Table 1 lists the volume per atom, transverse speed of sound and shear modulus of 10 crystals that contain platinum, calculated at the SevenNet-0 level with SevenNet.

```
crystal     structure  volume per atom (Å³)  transverse speed of sound (km/s)  shear modulus (GPa)
CoNi2PtSi4     P2_1/m                12.836                             2.438                46.50
SrCaPt3O8         R3m                14.186                             2.266                38.87
NiPtIrRu         Pmmm                13.811                             2.087                71.65
Al2CuPtRu2       P4mm                13.586                             1.901                37.90
MnFe7Pt8         Cmmm                14.027                             1.788                47.44
FeNiPt           P3m1                12.824                             1.737                40.31
AgPtMo2          Pmm2                15.830                             1.687                36.93
NbPt6Mo         P-6m2                15.854                             1.665                49.31
YZrPt2           Amm2                20.912                             1.381                21.59
Pt2SiGe        P2_1/m                16.278                             0.994                12.41
```

YZrPt2 shows the largest volume per atom in the set, 20.912 Å³, and FeNiPt the smallest, 12.824 Å³. A larger volume per atom mostly goes together with a lower transverse speed of sound. For SrCaPt3O8 and FeNiPt, the trend does not hold: the volume per atom is 14.186 Å³ for SrCaPt3O8 and 12.824 Å³ for FeNiPt, whereas the transverse speed of sound is 2.266 km/s and 1.737 km/s, respectively, so the transverse speed of sound of SrCaPt3O8 is higher. CoNi2PtSi4 and FeNiPt have nearly the same volume per atom (12.836 Å³ and 12.824 Å³) but clearly different transverse speeds of sound (2.438 km/s and 1.737 km/s). Averaged over the 3 crystals that contain nickel, the volume per atom is 13.157 Å³. The remaining ones average 15.810 Å³.

Some of these crystals exist only on paper, and calculations of this kind cannot tell whether all of them can be made.